We start from a table of 6 crystals that contain ruthenium. For each one it gives the density and Poisson's ratio, as calculated with r2SCAN in VASP 6.6.1.

| crystal | structure | density (g/cm³) | Poisson's ratio |
|---|---|---|---|
| RuWO4 | Cmmm | 8.9 | 0.326 |
| Al2Ru | Fddd | 6.3 | 0.242 |
| ThRu3B2 | P6/mmm | 11.4 | 0.304 |
| VRu3 | Cu3Au type | 10.9 | 0.292 |
| LuRu | CsCl type | 12.5 | 0.318 |
| RuSbO3 | R3c | 7.5 | 0.281 |

Crystals with a higher Poisson's ratio mostly have a higher density as well. Check RuWO4 and ThRu3B2 for yourself. RuWO4 has the higher Poisson's ratio (0.326, against 0.304 for ThRu3B2), yet its density (8.9 g/cm³) is lower than that of ThRu3B2 (11.4 g/cm³). Looking down the density column, the largest value belongs to LuRu (12.5 g/cm³) and the smallest to Al2Ru (6.3 g/cm³).